Point defects in crystals that contain tin: computed maximum atomic spin moment, change in volume per atom and distance to the site's neighbours

The table below gives the maximum atomic spin moment, change in volume per atom and distance to the site's neighbours of 11 point defects in crystals that contain tin, all calculated with PBEsol in VASP 6.6.1.

| crystal | crystal structure | defect | max. spin moment of an atom (μB) | change in volume (%) | mean distance to neighbours (Å) |
|---|---|---|---|---|---|
| Fe3Sn | P6_3/mmc | Co-doped, cell of 24 atoms | 2.257 | -0.23 | 2.63 |
| Mn2Pt2SnSb | R3m | 25% Cr | 3.677 | -0.05 | 2.66 |
| TiCo2Sn | Heusler | 6.25% Ni | 1.013 | -0.02 | 2.60 |
| MnNi2Sn | Heusler | 12.5% Sb | 3.484 | 0.07 | 2.56 |
| MnCu2SnS4 | I-42m | 25% Pd | 3.757 | 0.47 | 2.36 |
| Si2GeSnO8 | Pm | 6.25% N | 0.535 | 0.89 | 1.85 |
| CeCoSn | P4/nmm | 12.5% Bi | 0.987 | 0.91 | 2.74 |
| Sn3N4 | P6_3/m | 6.25% C | 0.371 | 1.29 | 2.10 |
| ZnSnO3 | R3c | Ag-doped, cell of 40 atoms | 0.398 | 1.34 | 2.18 |
| In2Cd3SnO8 | Cm | Hg-doped, cell of 28 atoms | 0.172 | 1.55 | 2.49 |
| SnSiO4 | C222_1 | 12.5% P | 0.367 | 10.36 | 2.24 |

The maximum atomic spin moment ranges from 0.172 μB for Hg-doped In2Cd3SnO8 to 3.757 μB for MnCu2SnS4 with 25% Pd. In most cases, the crystal with the larger maximum atomic spin moment has the smaller change in volume per atom. MnCu2SnS4 with 25% Pd and Co-doped Fe3Sn go against this. The maximum atomic spin moment of MnCu2SnS4 with 25% Pd is larger (3.757 μB against 2.257 μB), but its change in volume per atom is larger (0.47 % against -0.23 %).